# Crystals that contain barium: mean nearest-neighbour distance, electronic permittivity and minimum direct gap

This table holds calculated mean nearest-neighbour distance, electronic permittivity and minimum direct gap for 9 crystals that contain barium. The method is PBE, and the program is Quantum ESPRESSO.

| crystal | structure | mean nearest-neighbour distance (Å) | electronic relative permittivity | minimum direct gap (eV) |
|---|---|---|---|---|
| Ba3PbF8 | Pm-3m | 2.65 | 2.5 | 5.745 |
| BaSnF6 | R-3 | 2.08 | 1.9 | 5.573 |
| BaSrCl2F2 | Imma | 2.77 | 2.9 | 5.676 |
| BaSrCl4 | P4/mmm | 3.10 | 2.9 | 5.145 |
| BaCdF4 | P4/mmm | 2.49 | 2.6 | 3.917 |
| Ba2ScTaO6 | P4/mmm | 2.19 | 5.0 | 1.315 |
| BaC2 | I4/mmm | 1.84 | 3.5 | 2.324 |
| BaBr2 | fluorite | 3.37 | 3.2 | 4.753 |
| Ba2HfO4 | I4/mmm | 2.26 | 4.3 | 3.711 |

Crystals with a larger minimum direct gap mostly have a lower electronic permittivity. BaCdF4 and BaSrCl2F2 are one counterexample. The minimum direct gap of BaSrCl2F2 (5.676 eV) is larger than that of BaCdF4 (3.917 eV), but the electronic permittivity of BaSrCl2F2 (2.9) is higher than that of BaCdF4 (2.6). The electronic permittivity ranges from 1.9 for BaSnF6 up to 5.0 for Ba2ScTaO6. Split the table: 4 crystals contain fluorine. Their mean electronic permittivity is 2.5, against 3.8 for the rest.